Distance to the site's neighbours and change in volume per atom for a set of point defects in crystals that contain gallium

This table holds 15 point defects in crystals that contain gallium. For each one it gives the distance to the site's neighbours and change in volume per atom, as calculated with r2SCAN in the unnamed plane-wave code.

```
crystal      crystal structure                                                             defect  mean distance to neighbours (Å)  change in volume (%)
GaN                   wurtzite                                          V-doped, cell of 48 atoms                           1.9796                 0.350
Ga2O3                     C2/m                                         Rh-doped, cell of 30 atoms                           2.0432                 0.818
Ga3In2N5                   R3m                                                           12.5% Sn                           2.0554                 0.133
Ti2GaN                P6_3/mmc                                                            12.5% C                           2.0899                 0.690
Al2GaInO6                   R3                                         Mo-doped, cell of 40 atoms                           2.0959                 2.872
AlGaIn2O6                P-6m2                                         Sn-doped, cell of 30 atoms                           2.1074                 1.182
Al3GaP2N2                 P3m1                                         In-doped, cell of 32 atoms                           2.2113                 1.808
Zn3GaInO6                  R3m                                         Cd-doped, cell of 44 atoms                           2.2568                 0.290
Ga4GeO8                   C2/m                                          P-doped, cell of 39 atoms                           2.2833                 2.247
Ga5InBAs7                  R3m                                                             20% Be                           2.3252                −3.724
Ga2Ag2TeSe3               Fmm2                                         Zn-doped, cell of 32 atoms                           2.5049                −0.503
Ga2InSbAs2                Imm2  Ge-doped, −1% biaxial strain in the (001) plane, cell of 30 atoms                           2.5457                 0.520
ThGa2                 I4_1/amd                    25% In, +1.6% biaxial strain in the (001) plane                           2.5654                 4.368
GaSb               zinc blende                                                            3.7% Ag                           2.6777                 0.143
Ga3Pt2                   P-3m1                                                           11.1% Cd                           2.7493                 2.371
```

- Knowing the distance to the site's neighbours of a crystal here does not tell us much about its change in volume per atom.
- Of all crystals here, Ga3Pt2 with 11.1% Cd has the largest distance to the site's neighbours. Its value is 2.7493 Å. The smallest distance to the site's neighbours belongs to V-doped GaN, with 1.9796 Å.
- Of the crystals here, 4 contain nitrogen. For them the mean distance to the site's neighbours is 2.0840 Å, against 2.3777 Å for the others.